Calculations with PBEsol in the unnamed code were performed for 10 crystals of space group P1, and the resulting effective hole mass, Young's modulus, formation energy and minimum direct gap are collected in the table below.

```
crystal        hole mass (mₑ)  Young's modulus (GPa)  formation energy (eV/atom)  minimum direct gap (eV)
ZnBe2Cd3Te6              0.23                  55.44                       -0.35                    1.355
Al2Ga4As3P3              0.19                 114.95                       -0.40                    1.343
Ge3Se4O2                 1.04                  44.63                       -0.59                    1.500
Li2ZnGeTe2Se2            0.34                  35.33                       -0.61                    1.494
AlInCu2SeS3              0.39                  78.07                       -0.63                    0.622
ZnGa2CdCu2S6             0.32                  84.04                       -0.63                    0.452
AlGaCu2SeS3              0.41                  92.82                       -0.68                    1.032
ZrHf2Si3N8               1.57                 189.74                       -1.22                    2.598
SiGe2SnO8                3.72                  39.94                       -1.86                    3.407
ScInSiGeO7               2.01                 145.03                       -2.46                    3.336
```

The smallest minimum direct gap is obtained for ZnGa2CdCu2S6, with 0.452 eV, and the largest for SiGe2SnO8, with 3.407 eV. Crystals with a larger minimum direct gap mostly have a larger effective hole mass as well. ZnBe2Cd3Te6 and AlInCu2SeS3 run against this tendency. Although ZnBe2Cd3Te6 has the larger minimum direct gap (1.355 eV, compared with 0.622 eV for AlInCu2SeS3), its effective hole mass of 0.23 mₑ is smaller than the 0.39 mₑ of AlInCu2SeS3. Similarly, the tendency is not reproduced in the comparison of Al2Ga4As3P3 with ZnGa2CdCu2S6. Of the two, Al2Ga4As3P3 has the larger minimum direct gap (1.343 eV, compared with 0.452 eV for ZnGa2CdCu2S6), while its effective hole mass (0.19 mₑ) is smaller than that of ZnGa2CdCu2S6 (0.32 mₑ). The 3 crystals that contain silicon have a mean minimum direct gap of 3.114 eV, the others one of 1.114 eV.